This table holds the surface energy, ionisation energy, minimum direct gap and electron affinity that I calculated for 7 films with (10-10) faces. The calculations were done with r2SCAN+D3(BJ) in the unnamed code.

| crystal | crystal structure | film | surface energy (J/m²) | ionisation energy (eV) | minimum direct gap (eV) | electron affinity (eV) |
|---|---|---|---|---|---|---|
| Mg2SnS3(10-10) | P-3m1 | 13.1 Å | 0.9 | 4.201 | 1.26 | 2.9 |
| ScInN2(10-10) | R-3m | 3.8 Å | 2.1 | 4.435 | 0.63 | 3.8 |
| AlCuO2(10-10) | P6_3/mmc | 12.3 Å | 1.4 | 4.807 | 2.37 | 3.1 |
| In6SbAs2P3(10-10) | P31m | 6.5 Å | 0.7 | 5.379 | 1.56 | 4.2 |
| CdCN2(10-10) | R-3m | 6.1 Å | 0.9 | 5.403 | 0.81 | 4.6 |
| H4NF(10-10) | P6_3mc | 7.5 Å | 0.2 | 7.074 | 6.49 | 0.7 |
| Li2SnF6(10-10) | P-31m | 17.5 Å | 0.5 | 9.339 | 6.45 | 2.9 |

Sorting by electron affinity shows a tendency: the crystals with a larger electron affinity mostly have a smaller minimum direct gap. An exception is AlCuO2(10-10): its electron affinity (3.1 eV) is larger than that of Mg2SnS3(10-10) (2.9 eV), yet its minimum direct gap (2.37 eV) is larger than that of Mg2SnS3(10-10) (1.26 eV). I find the largest electron affinity for CdCN2(10-10) (4.6 eV) and the smallest for H4NF(10-10) (0.7 eV).